# Table of band gap, Debye temperature and Young's modulus, crystals that contain gallium

For 11 crystals that contain gallium, the band gap, Debye temperature and Young's modulus were calculated with r2SCAN in GPAW. The values are given below.

```
crystal,structure,band gap (eV),elastic Debye temperature (K),Young's modulus (GPa)
NaGaSe2,I-42d,2.39,169.05,24.3
AlGaAg2Te4,I-4,1.17,191.87,48.0
GaIn3H12,R-3m,0.88,383.14,57.2
Al3GaSb4,Pm,0.92,288.34,82.0
Ga4Ge2SeS,I-4,0.99,321.41,92.8
Al3GaSbAs3,R3m,0.99,357.26,104.0
Al2Ga2SbAs3,Cmm2,0.85,344.68,105.0
GaP,R-3m,1.03,444.68,135.9
GaRu3,Cu3Au type,0.00,294.05,138.4
Ga2CoIr,P4/mmm,0.00,323.06,174.1
GaCo,CsCl type,0.00,457.54,235.1
```

A larger band gap tends to go with a lower Young's modulus, though not in every case. GaP and GaIn3H12 run against this. GaP has the larger band gap (1.03 eV against 0.88 eV), but its Young's modulus, 135.9 GPa, is higher than the 57.2 GPa of GaIn3H12. GaCo has the highest Young's modulus (235.1 GPa) and NaGaSe2 the lowest Young's modulus (24.3 GPa).